For 14 iodine-doped crystals, the change in volume per atom and maximum gap near the Fermi level were calculated with PBEsol, using VASP, and the results are collected in the following table.

| crystal | crystal structure | defect | change in volume (%) | max. gap near the Fermi level (eV) |
|---|---|---|---|---|
| CsCl | CsCl type | I-doped, cell of 32 atoms | 2.6 | 4.8 |
| BaBr2 | Pnma | I-doped, cell of 24 atoms | 1.2 | 3.9 |
| Mg2SeS | P-4m2 | I-doped, cell of 32 atoms | 2.3 | 2.4 |
| SrS | rock salt | I-doped, cell of 32 atoms | 1.5 | 2.3 |
| NaAgBr2 | R-3m | I-doped, cell of 28 atoms | 1.6 | 2.0 |
| Ca6As2Br3Cl3 | P-4m2 | I-doped, cell of 28 atoms | 1.8 | 1.5 |
| ZnSe | wurtzite | I-doped, +2% biaxial strain in the (0001) plane, cell of 36 atoms | 0.8 | 1.2 |
| BaGa4Se7 | Pc | I-doped, cell of 24 atoms | 3.8 | 1.1 |
| Cs2AgAuCl6 | I4/mmm | I-doped, cell of 30 atoms | 2.8 | 1.0 |
| Cs2AgBiBr6 | Fm-3m | I-doped, cell of 30 atoms | 1.2 | 1.0 |
| ZnCd3Se2S2 | P3m1 | I-doped, cell of 32 atoms | 2.8 | 0.5 |
| MnSe | R-3m | I-doped, cell of 28 atoms | 1.1 | 0.5 |
| GeTe | R3m | I-doped, cell of 32 atoms | 0.1 | 0.4 |
| Cd2TeSe | R3m | I-doped, cell of 28 atoms | 3.2 | 0.2 |

The change in volume per atom is largest for I-doped BaGa4Se7, at 3.8 %, and smallest for I-doped GeTe, at 0.1 %. No clear connection between the maximum gap near the Fermi level and the change in volume per atom can be seen among these crystals.